**Crystals that contain indium compared by density, elastic constant C12 and elastic constant C44**

The density, elastic constant C12 and elastic constant C44 shown here were calculated for 6 crystals that contain indium with Quantum ESPRESSO at the PBEsol level.

| crystal | structure | density (g/cm³) | C12 (GPa) | C44 (GPa) |
|---|---|---|---|---|
| HfInPd2 | Heusler | 12.2 | 155 | 74.54 |
| Cs2RbInF6 | Fm-3m | 4.6 | 14 | 4.87 |
| Li2InRh | F-43m | 6.4 | 73 | 50.26 |
| AlIn4SbP4 | I-4 | 4.7 | 43 | 41.74 |
| ScInO3 | R3m | 5.4 | 180 | 57.44 |
| InP | wurtzite | 4.8 | 49 | 26.34 |

The highest density belongs to HfInPd2 with 12.2 g/cm³, the lowest density to Cs2RbInF6 with 4.6 g/cm³. In general, the elastic constant C44 increases with the density, though not in every case. Li2InRh and ScInO3 go against this. Li2InRh has the higher density (6.4 g/cm³ against 5.4 g/cm³), yet its elastic constant C44, 50.26 GPa, is lower than that of ScInO3, 57.44 GPa.